Outward shift of the neighbours and maximum atomic spin moment in a set of point defects in crystals that contain lanthanum

We used the unnamed code with PBEsol to calculate the outward shift of the neighbours and maximum atomic spin moment of 8 point defects in crystals that contain lanthanum. The table shows what came out.

| crystal | crystal structure | defect | mean outward shift of neighbours (Å) | max. spin moment of an atom (μB) |
|---|---|---|---|---|
| LaScFeBiO6 | R3 | O vacancy (4-fold site), cell of 29 atoms | 0.04 | 3.53 |
| LaCrAsS | P4/nmm | As-on-Cr antisite, cell of 32 atoms | 0.28 | 2.91 |
| SrLaFe2O6 | R32 | La-on-Fe antisite, cell of 40 atoms | 0.24 | 2.76 |
| LaMnSi2 | Cmcm | Si vacancy (3-fold site), cell of 31 atoms | 0.03 | 1.79 |
| La2LuYO6 | Pm | La vacancy (site 1 of 2), cell of 29 atoms | 0.25 | 0.45 |
| LaGaO3 | Imma | La vacancy, cell of 29 atoms | 0.24 | 0.40 |
| La2Ti2O7 | Fd-3m | Ti vacancy, cell of 43 atoms | 0.28 | 0.37 |
| NaLaZr2O6 | Imm2 | Na-on-La antisite, cell of 40 atoms | 0.12 | 0.18 |

Knowing the outward shift of the neighbours of a crystal in this table does not tell us much about its maximum atomic spin moment.